**Computed band gaps of crystals of space group I-4m2 that contain silicon**

I ran WC calculations in SIESTA for 6 crystals of space group I-4m2 that contain silicon, and the table gives their band gaps. Before these calculations, I relaxed the crystal structures with PBEsol. The mean atomic mass column is derived from the formulas, not from the calculations.

| crystal | mean atomic mass (u) | band gap (eV) |
|---|---|---|
| BaSrSi4 | 56.2 | 0.000 |
| SiO2 | 20.0 | 6.509 |
| LaMnRuSi2 | 70.2 | 0.000 |
| Si2Ge2SnC | 55.4 | 0.000 |
| HfSi2GeO8 | 36.3 | 1.384 |
| HfTiSiGeO8 | 37.9 | 0.930 |

Crystals that contain oxygen (3 of them) average 2.941 eV in band gap, while the others average 0.000 eV. Crystals with a higher mean atomic mass mostly have a smaller band gap.